**Point defects in crystals that contain cadmium and their substitution energy, distance to the site's neighbours and change in volume per atom**

We ran PET-OMAD-S calculations in UPET on 8 point defects in crystals that contain cadmium, and what you see in the table are the resulting substitution energy, distance to the site's neighbours and change in volume per atom.

| crystal | crystal structure | defect | substitution energy (eV) | mean distance to neighbours (Å) | change in volume (%) |
|---|---|---|---|---|---|
| ZnCdSn2O6 | R3 | Ga-doped, cell of 40 atoms | 0.57 | 2.030 | -1.4 |
| CdGeP2 | I-42d | Au-doped, cell of 32 atoms | 0.37 | 2.406 | -1.2 |
| Cd3GeS4 | R3m | Ga-doped, cell of 32 atoms | -0.22 | 2.492 | -0.7 |
| CdTe | zinc blende | Ga-doped, cell of 32 atoms | 0.48 | 2.668 | -0.6 |
| In4CdSb4S | R3m | Te-doped, cell of 30 atoms | -0.56 | 2.888 | 0.1 |
| HfCdAu2Sn2 | R3m | Sb-doped, cell of 24 atoms | 0.42 | 3.095 | 0.6 |
| CdS | zinc blende | Se-doped, cell of 32 atoms | 0.16 | 2.619 | 0.8 |
| Cd2SeS | P4/mmm | I-doped, cell of 32 atoms | 0.10 | 3.000 | 2.6 |

There's a tendency here. Where the change in volume per atom is larger, the distance to the site's neighbours is usually larger as well. Not every crystal fits, though. Se-doped CdS has a change in volume per atom of 0.8 % against 0.1 % for Te-doped In4CdSb4S, but its distance to the site's neighbours, at 2.619 Å, is smaller than the 2.888 Å of Te-doped In4CdSb4S. These are neutral defects. Their energies are given for exchanging atoms with the pure elements.